Calculated distance to the site's neighbours, change in volume per atom and maximum gap near the Fermi level of point defects in crystals that contain aluminium

For 12 point defects in crystals that contain aluminium, the distance to the site's neighbours, change in volume per atom and maximum gap near the Fermi level were calculated with PBEsol, using VASP. The table collects the results.

```
crystal     crystal structure                                                             defect  mean distance to neighbours (Å)  change in volume (%)  max. gap near the Fermi level (eV)
AlBN2                    P3m1                    5.56% C, −1% biaxial strain in the (0001) plane                            1.772                 0.597                                3.57
Al2Ga3InN6                 Pm                                         Sc-doped, cell of 24 atoms                            2.059                 2.674                                1.45
ScAl2GaN4                  Pm  Hf-doped, +3% biaxial strain in the (010) plane, cell of 32 atoms                            2.064                 0.200                                2.65
AlInO3                    R3c                                          W-doped, cell of 40 atoms                            2.101                 0.158                                2.53
AlBiO3                    R3c                                                             25% Hf                            2.134                −1.692                                2.94
Al2GaInN4                  Pm                                         Hg-doped, cell of 32 atoms                            2.264                 2.443                                1.61
Al2Ga2As3P                 Pm                                         Si-doped, cell of 32 atoms                            2.364                −0.223                                0.78
Al2GaIn2P5                R3m                                         Si-doped, cell of 30 atoms                            2.417                 0.558                                1.07
Al5Sb4As                  R3m                                         Si-doped, cell of 40 atoms                            2.445                −1.323                                0.35
Al2InAsP2                P3m1                                         Sn-doped, cell of 24 atoms                            2.555                 0.255                                1.14
AlIn3As3P                P3m1                                         Cd-doped, cell of 32 atoms                            2.556                −0.267                                0.30
Al5InP6                  C222                                         Te-doped, cell of 24 atoms                            2.711                 2.407                                1.29
```

AlBN2 with 5.56% C has the largest maximum gap near the Fermi level in the table, 3.57 eV, and Cd-doped AlIn3As3P has the smallest, at 0.30 eV. The maximum gap near the Fermi level and the distance to the site's neighbours tend to move in opposite directions: a larger maximum gap near the Fermi level usually comes with a smaller distance to the site's neighbours. AlBiO3 with 25% Hf and Sc-doped Al2Ga3InN6 go against the tendency. With 2.94 eV against 1.45 eV, the maximum gap near the Fermi level of AlBiO3 with 25% Hf is larger, while its distance to the site's neighbours, 2.134 Å, is larger than that of Sc-doped Al2Ga3InN6, 2.059 Å. A mean maximum gap near the Fermi level of 0.64 eV holds for the 4 crystals that contain arsenic, against 2.14 eV for the rest.